# Table of elastic constant C44, elastic constant C12 and transverse speed of sound: crystals of two elements

This table holds calculated elastic constant C44, elastic constant C12 and transverse speed of sound for 8 crystals of two elements. The method is PET-OMat-S, and the program is UPET.

\begin{tabular}{lrrrr}
\hline
crystal & structure & C44 (GPa) & C12 (GPa) & transverse speed of sound (km/s) \\
\hline
GaN & wurtzite & 103.1 & 105.3 & 4.45 \\
HfAl2 & cubic Laves & 77.9 & 56.1 & 3.37 \\
CoGe2 & I4/mcm & 41.9 & 72.3 & 2.89 \\
HfZn3 & Fm-3m & 32.6 & 65.7 & 1.46 \\
SnAs & rock salt & 24.5 & 17.1 & 2.42 \\
CsBi2 & cubic Laves & 12.5 & 20.1 & 1.33 \\
ThRu2 & cubic Laves & 10.1 & 161.1 & 0.72 \\
NiS & NiAs type & 9.3 & 116.8 & 1.76 \\
\hline
\end{tabular}

Of all entries, GaN has the highest elastic constant C44 (103.1 GPa) and NiS the lowest (9.3 GPa). By and large, the crystals with the higher transverse speed of sound are also those with the higher elastic constant C44. Compare NiS with CsBi2. With 1.76 km/s, NiS has the higher transverse speed of sound (against 1.33 km/s), yet its elastic constant C44 of 9.3 GPa is lower than the 12.5 GPa of CsBi2.